**Crystals that contain terbium and their calculated mean nearest-neighbour distance, Young's modulus and elastic constant C12**

We calculated the mean nearest-neighbour distance, Young's modulus and elastic constant C12 of 10 crystals that contain terbium with PET-OMat-S as implemented in UPET 0.3.1, and the table that follows reports the values obtained.

| crystal | mean nearest-neighbour distance (Å) | Young's modulus (GPa) | C12 (GPa) |
|---|---|---|---|
| TbCoAgB2 (I-4m2) | 2.1936 | 192 | 129.65 |
| TbYZr2Cu4Ru4 (P3m1) | 2.7102 | 77 | 125.47 |
| TbN (rock salt) | 2.4716 | 288 | 76.45 |
| TbGaAg2 (Heusler) | 2.9640 | 35 | 72.30 |
| TbYZn4 (P6/mmm) | 2.7581 | 85 | 49.98 |
| TbYGa4 (P6/mmm) | 2.6872 | 121 | 46.36 |
| TbNiSb (half-Heusler) | 2.7573 | 149 | 43.20 |
| TbO (rock salt) | 2.4240 | 190 | 36.99 |
| TbLuTe2 (R-3m) | 3.0372 | 59 | 36.80 |
| TbBi (rock salt) | 3.1779 | 67 | 16.16 |

The calculated Young's modulus reaches its largest value for TbN, namely 288 GPa, and its smallest for TbGaAg2, namely 35 GPa. Crystals with a higher Young's modulus tend to have a smaller mean nearest-neighbour distance, although the trend is not strict. One pair that departs from this trend is TbBi and TbGaAg2. Although the Young's modulus of TbBi is higher (67 GPa compared with 35 GPa), its mean nearest-neighbour distance of 3.1779 Å is larger than the 2.9640 Å found for TbGaAg2.